Calculations with LDA in CP2K 2026.2 were carried out for 8 crystals of space group P6_3/mcm, and the resulting formation energy, band gap and volume per atom are tabulated below.

```
crystal,formation energy (eV/atom),band gap (eV),volume per atom (Å³)
Zr5AlSn3,-0.676,0.0,20.4
Zr5GaSn3,-0.747,0.0,20.3
Zr5Sb3As,-0.944,0.0,20.2
Zr5SiSb3,-0.908,0.0,20.0
ScB2N3,-1.251,0.9,13.3
InB2N3,-0.772,2.3,11.9
AlB2N3,-1.315,2.9,10.6
B2SbN3,-0.542,0.1,10.6
```

If the crystals that contain boron are taken separately, 4 in number, their mean volume per atom is found to be 11.6 Å³, compared with 20.2 Å³ for the remainder. Crystals with a larger band gap are generally found to have a smaller volume per atom, although the trend is not followed in every case. An exception to this is found in InB2N3 and B2SbN3. The band gap of InB2N3 is larger (2.3 eV against 0.1 eV), yet its volume per atom is larger, at 11.9 Å³ compared with 10.6 Å³.